Band gap, surface energy and ionisation energy of films with (10-10) faces

This table lists the band gap, surface energy and ionisation energy of 10 films with (10-10) faces. All values were calculated with r2SCAN in VASP 6.6.1.

| crystal | crystal structure | film | band gap (eV) | surface energy (J/m²) | ionisation energy (eV) |
|---|---|---|---|---|---|
| Mg3Zn2CdO6(10-10) | P31m | 14.9 Å | 2.072 | 1.308 | 6.01 |
| Al5GaN6(10-10) | P31m | 9.4 Å | 3.359 | 2.521 | 6.01 |
| AcN(10-10) | wurtzite | 3.7 Å | 0.419 | 0.750 | 1.95 |
| Li2SnF6(10-10) | P-31m | 17.5 Å | 6.378 | 0.389 | 9.34 |
| ZnPbSeS(10-10) | P6_3mc | 6.8 Å | 2.301 | 0.151 | 5.59 |
| InN(10-10) | wurtzite | 6.2 Å | 0.775 | 1.345 | 5.27 |
| YAuO2(10-10) | P6_3/mmc | 12.2 Å | 3.006 | 0.805 | 5.63 |
| CsCdBr3(10-10) | P6_3/mmc | 13.2 Å | 3.726 | 0.097 | 6.08 |
| ZnSe(10-10) | wurtzite | 7.0 Å | 2.374 | 0.370 | 5.95 |
| MgS(10-10) | P6_3mc | 10.4 Å | 0.881 | 0.996 | 4.46 |

Of the crystals listed, Li2SnF6(10-10) has the highest ionisation energy (9.34 eV) and AcN(10-10) the lowest (1.95 eV). As a rule, the band gap is larger where the ionisation energy is higher. This is a tendency, not a strict law. Mg3Zn2CdO6(10-10) and YAuO2(10-10) are an example where the tendency fails: the ionisation energy of Mg3Zn2CdO6(10-10) is higher (6.01 eV against 5.63 eV), and still its band gap, 2.072 eV, is smaller than the 3.006 eV found for YAuO2(10-10).